**Crystals of three elements: density of states near the Fermi level and Fermi velocity**

Using GPAW with LDA, the density of states near the Fermi level and Fermi velocity were calculated for 14 crystals of three elements, and the results are collected below. Prior to these calculations, all structures were relaxed using PBEsol. Unlike the other columns, the mean atomic mass is determined by the formula alone.

| crystal | mean atomic mass (u) | DOS within 0.2 eV of the Fermi level (states/eV per atom) | mean Fermi velocity (×10⁵ m/s) |
|---|---|---|---|
| ZrTiNi2 (Pm) | 64 | 0.764 | 2.32 |
| Fe2NiPd (P3m1) | 69 | 1.033 | 2.79 |
| NaCaO2 (P4/mmm) | 24 | 1.587 | 1.02 |
| PdSnSb2 (R3m) | 117 | 0.420 | 6.98 |
| TiWC (R3m) | 81 | 0.697 | 2.69 |
| FeCoPd (I4mm) | 74 | 0.982 | 2.90 |
| NbPtSi2 (Pmmm) | 86 | 0.568 | 4.96 |
| ZrMoN2 (P-3m1) | 54 | 0.317 | 3.61 |
| LiNiO2 (R-3m) | 24 | 0.612 | 1.63 |
| Co2AgIr (Pmm2) | 104 | 1.177 | 2.29 |
| Ni2PdPt (C2/m) | 105 | 1.572 | 2.53 |
| SiSn2C (R3m) | 69 | 0.205 | 4.14 |
| NiAg2Ru (Heusler) | 94 | 0.754 | 2.57 |
| InAuTe2 (P3m1) | 142 | 0.255 | 3.33 |

A higher Fermi velocity is, for the most part, accompanied by a lower density of states near the Fermi level. The tendency does not hold for Fe2NiPd and LiNiO2. Although Fe2NiPd has a higher Fermi velocity (2.79 ×10⁵ m/s, against 1.63 ×10⁵ m/s for LiNiO2), its density of states near the Fermi level of 1.033 states/eV per atom is higher than the 0.612 states/eV per atom of LiNiO2. A further exception concerns NbPtSi2 and InAuTe2. NbPtSi2 has the higher Fermi velocity (4.96 ×10⁵ m/s against 3.33 ×10⁵ m/s), yet its density of states near the Fermi level (0.568 states/eV per atom) is higher than that of InAuTe2 (0.255 states/eV per atom).